## Results: band gap and effective hole mass of crystals that contain zinc

This section reports the band gap and effective hole mass of 14 crystals that contain zinc. The values were calculated with GPAW 26.7.0 with local orbitals, using PBE. The crystal structures used here had previously been relaxed with PBEsol. The mean atomic mass in the table is not a calculated result but follows from the chemical formula.

| crystal | band gap (eV) | hole mass (mₑ) | mean atomic mass (u) |
|---|---|---|---|
| MgZnHg2Se4 (C2) | 0.3 | 0.121 | 100.8 |
| MgZnHg2Se4 (I-42m) | 0.4 | 0.128 | 100.8 |
| Zn4TeSe3 (Cm) | 1.0 | 0.258 | 78.3 |
| MgZn5O6 (Cm) | 1.1 | 0.615 | 37.3 |
| Mg3Zn2CdTe6 (P3m1) | 1.2 | 0.345 | 90.1 |
| Mg3Zn2CdSe6 (P3m1) | 1.3 | 0.444 | 65.8 |
| LiZnP (half-Heusler) | 1.3 | 0.230 | 34.4 |
| ZnGa2Se4 (I-4) | 1.6 | 0.284 | 74.4 |
| ZnBeCdTe3 (Cc) | 1.6 | 0.242 | 94.9 |
| Zn3Be2CdTe6 (P1) | 1.8 | 0.248 | 91.0 |
| Mg2ZnCdS4 (Pm) | 2.1 | 0.460 | 44.3 |
| MgZn2S3 (Imm2) | 2.5 | 0.452 | 41.9 |
| ZnBeS2 (P-4m2) | 3.2 | 0.433 | 34.6 |
| CaZnC2O6 (R-3) | 4.1 | 2.208 | 22.5 |

- The smallest effective hole mass was calculated for MgZnHg2Se4 (C2), 0.121 mₑ, whereas CaZnC2O6 reaches the largest effective hole mass in the set, 2.208 mₑ.
- When the crystals are compared in pairs, the one with the higher mean atomic mass usually has the smaller effective hole mass.
- This does not hold for Mg3Zn2CdTe6 compared with LiZnP. With a higher mean atomic mass, 90.1 u versus 34.4 u, Mg3Zn2CdTe6 nonetheless has a larger effective hole mass, 0.345 mₑ versus 0.230 mₑ.